Calculations with PBE+D3(BJ) in VASP 6.6.1 supplied the density of states near the Fermi level and mean nearest-neighbour distance shown below for 9 sheets that contain oxygen.

| crystal | form | DOS within 0.2 eV of the Fermi level (states/eV per atom) | mean nearest-neighbour distance (Å) |
|---|---|---|---|
| NbSO | turned 180°, O over Nb | 1.2 | 2.2172 |
| VClO | single layer | 0.8 | 2.0834 |
| CoSO | single layer | 0.7 | 2.0230 |
| MoSO | single layer | 0.5 | 2.2510 |
| TaNbS2O2 | 2 layers | 0.4 | 2.1863 |
| Sc4CCl4O | 2 layers | 0.3 | 2.3843 |
| CuSnO2 | single layer | 0.2 | 2.0219 |
| Nb2PdS3O3 | 2 layers | 0.1 | 2.1649 |
| CdO | single layer | 0.1 | 2.2886 |

No consistent connection between the density of states near the Fermi level and the mean nearest-neighbour distance can be seen among these crystals.